### Table of calculated Poisson's ratio, elastic constant C44 and bulk modulus for crystals of space group R3m

This section reports calculated Poisson's ratio, elastic constant C44 and bulk modulus for 16 crystals of space group R3m. All values were obtained with PBE as implemented in VASP 6.6.1.

```
crystal      Poisson's ratio  C44 (GPa)  bulk modulus (GPa)
AgSbS2                 0.374          9                  56
Cd3Hg2Se2S3            0.356         13                  49
ZnCd3Se3S              0.341         15                  50
CrAgS2                 0.337         20                  78
Al2CuAg                0.322         43                  96
NaLiBrCl               0.300         13                  25
AlIn3Sb3As             0.281         19                  42
KScPBr                 0.277         15                  34
AlInAs2                0.266         28                  57
Al4InAs2P3             0.262         35                  71
Al5SbAs3P              0.255         33                  65
Al2SbAs                0.254         29                  56
AlGaSbP                0.246         32                  61
Si6GeSn                0.219         48                  75
GeS                    0.216         35                  38
GeTe                   0.206         26                  33
```

There is a general tendency for the elastic constant C44 to be lower in crystals with a higher Poisson's ratio. One departure from the trend concerns Al2CuAg and GeTe. With a Poisson's ratio of 0.322, Al2CuAg lies above GeTe at 0.206, but its elastic constant C44, 43 GPa, is higher than that of GeTe, 26 GPa. For the 3 crystals that contain germanium, the elastic constant C44 averages 36 GPa. The corresponding figure for the other crystals is 23 GPa.